# Computed density and mean nearest-neighbour distance for crystals of space group R3

The table holds 10 crystals of space group R3 with their density and mean nearest-neighbour distance, all calculated with PET-OMat-S using UPET 0.3.1.

| crystal | density (g/cm³) | mean nearest-neighbour distance (Å) |
|---|---|---|
| Fe3SO6 | 3.9 | 1.790 |
| MgTi2MnO6 | 4.1 | 1.928 |
| MgTi2ZnO6 | 4.4 | 1.917 |
| AlGaO3 | 4.8 | 1.897 |
| V2CoRuO6 | 5.7 | 2.005 |
| AlGa3O6 | 5.7 | 1.926 |
| Al5In4Ni6 | 6.7 | 2.489 |
| MnAlBi2O6 | 8.2 | 2.032 |
| Pt3TeO6 | 9.9 | 2.049 |
| Pt4SiGe3 | 13.0 | 2.533 |

Pt4SiGe3 has the largest mean nearest-neighbour distance in the table (2.533 Å), and Fe3SO6 has the smallest mean nearest-neighbour distance (1.790 Å). I see a tendency for the density to be higher where the mean nearest-neighbour distance is larger. Compare MgTi2MnO6 and AlGaO3. The mean nearest-neighbour distance of MgTi2MnO6 is larger (1.928 Å against 1.897 Å), and still its density is lower (4.1 g/cm³ against 4.8 g/cm³).